# Computed density, bulk modulus, mean nearest-neighbour distance and Poisson's ratio in elemental crystals

Here you find 9 elemental crystals with their density, bulk modulus, mean nearest-neighbour distance and Poisson's ratio, all calculated with PET-MAD-S 1.6 using UPET.

| crystal | structure | density (g/cm³) | bulk modulus (GPa) | mean nearest-neighbour distance (Å) | Poisson's ratio |
|---|---|---|---|---|---|
| Pt | fcc | 21.0 | 214.79 | 2.79 | 0.436 |
| Ta | bcc | 16.6 | 136.25 | 2.87 | 0.379 |
| Ag | hcp | 10.3 | 82.05 | 2.90 | 0.334 |
| Ge | Ia-3 | 5.7 | 60.18 | 2.43 | 0.220 |
| Ge | P4_32_12 | 5.8 | 56.33 | 2.49 | 0.200 |
| Bi | Pm-3m | 10.1 | 46.68 | 3.25 | 0.284 |
| Sb | R-3m | 6.4 | 33.96 | 2.92 | 0.237 |
| Te | P3_221 | 5.8 | 17.83 | 2.83 | 0.300 |
| Li | fcc | 0.5 | 13.89 | 3.10 | 0.246 |

The Poisson's ratio ranges from 0.200 for Ge (P4_32_12) up to 0.436 for Pt. Crystals with a higher Poisson's ratio mostly have a higher density as well. Compare Li with Ge (P4_32_12): with Poisson's ratio values of 0.246 and 0.200, the Poisson's ratio of Li is higher. Its density, however, is lower, at 0.5 g/cm³ against 5.8 g/cm³.